### Calculated values: defect formation energy and outward shift of the neighbours of germanium vacancies

The table lists the defect formation energy and outward shift of the neighbours of 12 germanium vacancies, calculated with PBE in Quantum ESPRESSO 7.5.

```
crystal    crystal structure                                                                 defect  defect formation energy (eV)  mean outward shift of neighbours (Å)
MoSiGe                  I4mm                                           Ge vacancy, cell of 26 atoms                          2.40                                 −0.02
GeO2                I4_1/amd                                           Ge vacancy, cell of 29 atoms                         10.66                                  0.17
W3Si4Ge2              I4/mmm                                           Ge vacancy, cell of 35 atoms                          1.60                                 −0.06
MoGe2                 I4/mmm                                           Ge vacancy, cell of 26 atoms                          1.80                                 −0.03
Ge3N4                 P6_3/m                                           Ge vacancy, cell of 27 atoms                          8.62                                  0.02
Si3Ge4Sn                 R3m                             Ge vacancy (site 6 of 8), cell of 47 atoms                          2.42                                 −0.63
Si5Ge7N16                 P1                             Ge vacancy (site 6 of 7), cell of 27 atoms                          8.03                                  0.35
HfGeO4                  Cmmm                                           Ge vacancy, cell of 23 atoms                         10.10                                  0.29
Si7Ge2Sn                 R3m                            Ge vacancy (next to 4 Si), cell of 29 atoms                          3.08                                 −0.32
SiGeO4                  Cmmm  Ge vacancy, +1.6% biaxial strain in the (001) plane, cell of 23 atoms                         10.02                                  0.09
Si4Ge3C                P-43m                                           Ge vacancy, cell of 31 atoms                          1.84                                 −0.41
LaAuGe                P6_3mc                                           Ge vacancy, cell of 23 atoms                          2.01                                 −0.04
```

Of all entries, the highest defect formation energy belongs to the Ge vacancy in GeO2 (10.66 eV) and the lowest defect formation energy to the Ge vacancy in W3Si4Ge2 (1.60 eV). A higher defect formation energy tends to go with a larger outward shift of the neighbours, although not in every case. One departure from the trend concerns the Ge vacancy in Si3Ge4Sn and the Ge vacancy in MoGe2. The defect formation energy is 2.42 eV for the Ge vacancy in Si3Ge4Sn and 1.80 eV for the Ge vacancy in MoGe2, while the outward shift of the neighbours is −0.63 Å and −0.03 Å respectively, so the outward shift of the neighbours of the Ge vacancy in Si3Ge4Sn is smaller. Likewise, the Ge vacancy in GeO2 and the Ge vacancy in Si5Ge7N16 do not follow the pattern. With 10.66 eV, the Ge vacancy in GeO2 has the higher defect formation energy of the two, compared with 8.03 eV for the Ge vacancy in Si5Ge7N16, yet the outward shift of the neighbours of the Ge vacancy in GeO2 (0.17 Å) is smaller than that of the Ge vacancy in Si5Ge7N16 (0.35 Å). A close match in defect formation energy between the Ge vacancy in MoSiGe (2.40 eV) and the Ge vacancy in Si3Ge4Sn (2.42 eV) does not extend to the outward shift of the neighbours, which is −0.02 Å and −0.63 Å respectively.

All defects are treated as neutral. Their energies are given for exchange of atoms with the pure elements.